Calculated substitution energy and density of states near the Fermi level of gallium-doped crystals

The table below summarises the substitution energy and density of states near the Fermi level of 14 gallium-doped crystals. All values were obtained from PBE calculations performed in VASP.

| crystal | crystal structure | defect | substitution energy (eV) | DOS within 0.4 eV of the Fermi level (states/eV per atom) |
|---|---|---|---|---|
| WSiC2 | P3m1 | Ga-doped, cell of 32 atoms | 1.47 | 0.35 |
| Ta2Si | I4/mcm | Ga-doped, cell of 24 atoms | 1.00 | 0.60 |
| Mo3Si | Fm-3m | Ga-doped, cell of 32 atoms | 0.67 | 0.76 |
| Pt4SiGe | C2/m | Ga-doped, cell of 24 atoms | 0.63 | 0.29 |
| AlNi | CsCl type | Ga-doped, cell of 32 atoms | 0.60 | 0.44 |
| V6FeNi | Pm-3 | Ga-doped, cell of 32 atoms | 0.17 | 1.14 |
| Al6Re | Cmcm | Ga-doped, cell of 28 atoms | 0.13 | 0.25 |
| Al | fcc | Ga-doped, cell of 27 atoms | 0.11 | 0.41 |
| Si5Ge3C2 | R3m | Ga-doped, cell of 30 atoms | 0.10 | 0.15 |
| HfTa2AlC2 | P-6m2 | Ga-doped, cell of 36 atoms | 0.01 | 0.35 |
| ZrSi2 | Cmcm | Ga-doped, +1.2% biaxial strain in the (001) plane, cell of 30 atoms | -0.04 | 0.23 |
| LiAg2 | P-3m1 | Ga-doped, cell of 27 atoms | -0.13 | 0.27 |
| Si8GeC7 | Pm | Ga-doped, cell of 32 atoms | -0.22 | 0.01 |
| SiGeSn2 | R3m | Ga-doped, cell of 28 atoms | -0.36 | 0.20 |

Ga-doped V6FeNi shows the highest density of states near the Fermi level of the set (1.14 states/eV per atom). At the other end lies Ga-doped Si8GeC7, with 0.01 states/eV per atom. In broad terms, the density of states near the Fermi level tends to be higher where the substitution energy is higher. One exception is Ga-doped WSiC2 relative to Ga-doped V6FeNi. The substitution energy is 1.47 eV for Ga-doped WSiC2 and 0.17 eV for Ga-doped V6FeNi, but the density of states near the Fermi level of Ga-doped WSiC2, 0.35 states/eV per atom, is lower than the 1.14 states/eV per atom of Ga-doped V6FeNi. The 4 crystals that contain germanium have a mean density of states near the Fermi level of 0.16 states/eV per atom, compared with 0.48 states/eV per atom for the remainder. The defects are neutral throughout, and the reported energies assume exchange of atoms with the pure elements.